For 8 crystals of space group Cmcm, the table gives the refractive index and effective electron mass as calculated in VASP 6.6.1 at the PBEsol level.

| crystal | long-wavelength refractive index | electron mass (mₑ) |
|---|---|---|
| AgBF4 | 1.486 | 0.62 |
| CsKCl2 | 1.592 | 0.43 |
| LiH2BrO | 1.749 | 0.37 |
| Na2SnO3 | 1.804 | 0.39 |
| Li4SnO4 | 1.833 | 0.51 |
| MgSiO3 | 1.837 | 0.38 |
| CsCu2Br3 | 1.975 | 0.30 |
| CsAu2Br3 | 2.205 | 0.37 |

CsAu2Br3 has the highest refractive index in the table, 2.205, and AgBF4 has the lowest refractive index, 1.486. The effective electron mass and the refractive index tend to move in opposite directions: a larger effective electron mass usually comes with a lower refractive index.

The tendency does not hold for Li4SnO4 and LiH2BrO. Although Li4SnO4 has a larger effective electron mass (0.51 mₑ against 0.37 mₑ), its refractive index of 1.833 is higher than the 1.749 of LiH2BrO. Averaged over the 3 crystals that contain bromine, the refractive index is 1.976. For the rest it is 1.710.